The table below lists the net spin moments per atom of 13 crystals that contain oxygen, as calculated with optB88-vdW in SIESTA. A prior relaxation with PBEsol provided the crystal structures on which these calculations are based. While the other values are calculated, the mean atomic mass is simply obtained from the chemical formula.

```
crystal                    net moment per atom (μB)  mean atomic mass (u)
BaSr2Ru3O9 (P4/mmm)                           0.288                    51
TiTaO4 (Cmmm)                                 0.105                    49
Zr2HfVO8 (I-42m)                              0.083                    45
NbRuO4 (Cmmm)                                 0.000                    43
HfTi2NbO8 (Cmm2)                              0.069                    41
SrMnO3 (cubic perovskite)                     0.000                    38
TiGa3O6 (R3)                                  0.094                    35
TiAlGa2O6 (R3)                                0.099                    31
Ti2NbVO8 (P1)                                 0.165                    31
MgCr2O4 (I4_1/amd)                            0.000                    27
TiCrO4 (Cmmm)                                 0.333                    27
TiVO4 (Cmmm)                                  0.167                    27
TiAl3O6 (R3)                                  0.100                    22
```

Sorting the table by net spin moment per atom does not bring the mean atomic mass into any recognisable order.